The band gap and mean nearest-neighbour distance of crystals that contain potassium

The table covers 10 crystals that contain potassium. Its columns give the band gap and mean nearest-neighbour distance, as calculated with PBE in VASP 6.6.1. The mean atomic mass comes from the formula alone, not from the calculations.

| crystal | band gap (eV) | mean atomic mass (u) | mean nearest-neighbour distance (Å) |
|---|---|---|---|
| K5Sr2Bi3 (I4/mmm) | 0.000 | 99.77 | 3.6331 |
| KFeSe2 (C2/c) | 0.000 | 63.22 | 2.6182 |
| KLiTi4O8 (F-43m) | 0.000 | 26.11 | 2.0503 |
| K2Sr8Si3S5 (Fmm2) | 0.000 | 56.87 | 2.8661 |
| K4Cd2CS2 (P4/mmm) | 0.000 | 50.82 | 2.8940 |
| K2NbVO6 (Fm-3m) | 0.549 | 31.80 | 2.0972 |
| K2NaAlP2 (Ibam) | 1.498 | 31.69 | 2.7995 |
| K2CrAgF6 (Fm-3m) | 1.729 | 35.20 | 2.2073 |
| K2TaNbO6 (Imm2) | 2.127 | 44.80 | 2.1034 |
| K2GaAgF6 (Fm-3m) | 2.159 | 36.98 | 2.2068 |

Crystals with a higher mean atomic mass mostly have a larger mean nearest-neighbour distance as well. Compare K2TaNbO6 and K2NaAlP2. The mean atomic mass is 44.80 u for K2TaNbO6 and 31.69 u for K2NaAlP2. The mean nearest-neighbour distance is 2.1034 Å for K2TaNbO6 and 2.7995 Å for K2NaAlP2. So K2TaNbO6 has the higher mean atomic mass but the smaller mean nearest-neighbour distance. The mean atomic mass of KFeSe2, 63.22 u, is higher than the 50.82 u of K4Cd2CS2. Even so, the mean nearest-neighbour distance of KFeSe2 is smaller, at 2.6182 Å compared with 2.8940 Å for K4Cd2CS2. This is also an exception.

Measured band gaps are usually larger than those calculated with PBE.